### Band gaps for crystals that contain indium

This table collects 12 crystals that contain indium together with their band gaps. The values come from calculations with LDA, run in ABINIT. A different method, PBEsol, was used earlier to relax the crystal structures. The mean atomic mass in the table is not a result of the calculations. It follows directly from the chemical formula.

```
crystal            mean atomic mass (u)  band gap (eV)
InAlN2 (I-42d)                     42.5          1.443
Ga3InN4 (Pmn2_1)                   47.5          1.087
GaInBP3 (P3m1)                     48.0          0.213
AlInP2 (R3m)                       50.9          1.256
YIn2N3 (Immm)                      60.1          0.469
YIn3N4 (R-3m)                      61.2          0.717
In6PN5 (Cm)                        65.8          0.000
Ba3In2O6 (I4/mmm)                  67.1          0.952
GaIn3P4 (R3m)                      67.3          0.380
AlInAs2 (P-4m2)                    72.9          0.496
InRh (CsCl type)                  108.9          0.000
In4Sb3As (P-4m2)                  112.4          0.000
```

Crystals with a larger band gap mostly have a lower mean atomic mass. The trend is not followed by Ba3In2O6 and GaInBP3. The band gap of Ba3In2O6 is larger (0.952 eV, against 0.213 eV for GaInBP3), while the mean atomic mass of Ba3In2O6, at 67.1 u, is higher than the 48.0 u of GaInBP3. We can split the table into two groups: 3 crystals that contain aluminium, with a mean band gap of 1.065 eV, and the rest, with a mean of 0.424 eV.

One thing to know about LDA: its band gaps are usually too small compared with measurements.